Calculated values of surface energy, work function and mean nearest-neighbour distance for films that contain tellurium

The surface energy, work function and mean nearest-neighbour distance of 9 films that contain tellurium are listed in the table below. All values were calculated with PBEsol in VASP.

```
crystal,crystal structure,film,surface energy (J/m²),work function (eV),mean nearest-neighbour distance (Å)
PdTeSe(11-20),P3m1,5.9 Å,0.7,4.97,2.51
PtReTe2S2(110),Imm2,5.1 Å,0.4,4.92,2.40
PtTe(10-11),R-3m,10.1 Å,0.9,4.81,2.57
NiPt2Te3(001),C2/m,7.6 Å,0.6,4.70,2.48
ZrSiTe(100),P4/nmm,7.4 Å,1.6,4.49,2.69
MnCrTe2(10-10),P-3m1,3.5 Å,0.6,4.41,2.74
Pb2TeSe(11-20),R-3m,6.8 Å,0.5,4.39,3.03
TeSe(001),P4/mmm,9.4 Å,0.2,4.38,2.79
Bi4Te2Se(11-20),R-3m,4.4 Å,0.4,3.91,2.89
```

The largest work function in the table is found for PdTeSe(11-20) (4.97 eV), and the smallest work function for Bi4Te2Se(11-20) (3.91 eV). Crystals with a larger work function tend to have a smaller mean nearest-neighbour distance. One deviation is seen for PdTeSe(11-20) compared with PtReTe2S2(110): the work function is larger for PdTeSe(11-20) (4.97 eV) than for PtReTe2S2(110) (4.92 eV), whereas the mean nearest-neighbour distance of PdTeSe(11-20) (2.51 Å) is larger than that of PtReTe2S2(110) (2.40 Å).